## C-axis Drude plasma energy and mean nearest-neighbour distance of crystals that contain platinum

Calculated c-axis Drude plasma energy and mean nearest-neighbour distance for 6 crystals that contain platinum. Method PBEsol, program VASP.

<table>
<tr><th>crystal</th><th>structure</th><th>c-axis Drude plasma energy (eV)</th><th>mean nearest-neighbour distance (Å)</th></tr>
<tr><td>Pt4Mo</td><td>I4/m</td><td>4.055</td><td>2.730</td></tr>
<tr><td>PtRu</td><td>WC type</td><td>6.682</td><td>2.701</td></tr>
<tr><td>Ta2PtRu</td><td>I4/mmm</td><td>4.937</td><td>2.788</td></tr>
<tr><td>Ag2PtIr</td><td>P4/mmm</td><td>4.150</td><td>2.706</td></tr>
<tr><td>Al3CoNiPt</td><td>P4mm</td><td>5.284</td><td>2.497</td></tr>
<tr><td>CoNiPt</td><td>P3m1</td><td>5.443</td><td>2.481</td></tr>
</table>

Crystals with a larger mean nearest-neighbour distance mostly have a lower c-axis Drude plasma energy. Counterexample: mean nearest-neighbour distance of PtRu is larger than that of Al3CoNiPt (2.701 Å, 2.497 Å), yet the c-axis Drude plasma energy of PtRu is higher (6.682 eV, 5.284 eV). Of all entries, Ta2PtRu has the largest mean nearest-neighbour distance and CoNiPt the smallest (2.788 Å and 2.481 Å). Similar mean nearest-neighbour distance, different c-axis Drude plasma energy: PtRu (2.701 Å, 6.682 eV) and Ag2PtIr (2.706 Å, 4.150 eV).